# Crystals of space group P4/nmm: Poisson's ratio, volume per atom, Young's modulus and longitudinal speed of sound

This table holds Poisson's ratio, volume per atom, Young's modulus and longitudinal speed of sound for 13 crystals of space group P4/nmm. The calculations used MACE-MPA-0 as implemented in MACE.

```
crystal,Poisson's ratio,volume per atom (Å³),Young's modulus (GPa),longitudinal speed of sound (km/s)
NiRu2,0.2688,13.08,378.17,6.5
AlGaFe2Co4,0.3027,11.75,253.55,6.6
TaSiSb,0.2645,18.29,251.01,5.6
TiCrN2,0.2915,9.10,248.78,7.5
TaNbN,0.3877,13.16,205.36,5.8
ZrSiSe,0.1686,18.57,189.10,5.9
ZrPtGe2,0.2708,17.65,188.67,4.8
ThCo2As2,0.3216,16.40,161.77,4.8
Li2ZrSiO5,0.2828,11.25,158.67,7.6
ZrSnTe,0.2643,24.44,123.27,4.5
LiNdSO,0.2628,16.91,108.96,5.2
NbAu,0.3841,18.27,97.35,3.8
TlAgTe,0.4142,30.11,12.68,1.9
```

TlAgTe has the largest volume per atom, at 30.11 Å³. TiCrN2 has the smallest volume per atom, at 9.10 Å³. The volume per atom and the longitudinal speed of sound mostly run against each other: a larger volume per atom usually means a lower longitudinal speed of sound. Not all crystals follow this. ZrSiSe has a larger volume per atom than ThCo2As2, 18.57 Å³ against 16.40 Å³. Its longitudinal speed of sound, 5.9 km/s, is still higher than the 4.8 km/s of ThCo2As2.

Not all of these crystals may be possible to make. Some are known only from calculations.